**A look at phosphorus-doped crystals through their gap between filled and empty levels and maximum atomic spin moment**

The table below lists the gap between filled and empty levels and maximum atomic spin moment of 7 phosphorus-doped crystals, all calculated with RPBE in SIESTA. These calculations start from structures that had already been relaxed, using PBEsol rather than the method applied here.

<table>
<tr><th>crystal</th><th>crystal structure</th><th>defect</th><th>gap between filled and empty levels (eV)</th><th>max. spin moment of an atom (μB)</th></tr>
<tr><td>C</td><td>–</td><td>P-doped, sheet, cell of 32 atoms</td><td>0.16</td><td>0.18</td></tr>
<tr><td>NaInSe2</td><td>R-3m</td><td>P-doped, cell of 28 atoms</td><td>0.00</td><td>0.25</td></tr>
<tr><td>ZrO2</td><td>P4_2/nmc</td><td>P-doped, cell of 24 atoms</td><td>0.32</td><td>0.40</td></tr>
<tr><td>ZnO</td><td>P4_2/mnm</td><td>P-doped, cell of 32 atoms</td><td>0.00</td><td>0.47</td></tr>
<tr><td>ZrTiO4</td><td>Pmc2_1</td><td>P-doped, cell of 24 atoms</td><td>0.70</td><td>0.70</td></tr>
<tr><td>TiSiGeSnO8</td><td>Imm2</td><td>P-doped, cell of 36 atoms</td><td>0.67</td><td>0.72</td></tr>
<tr><td>Cr2CdSe4</td><td>spinel</td><td>P-doped, cell of 28 atoms</td><td>0.00</td><td>3.17</td></tr>
</table>

Among these crystals, no consistent link between the gap between filled and empty levels and the maximum atomic spin moment stands out. If we separate the 4 crystals that contain oxygen from the rest, the mean gap between filled and empty levels comes to 0.42 eV for that group and 0.05 eV for the others.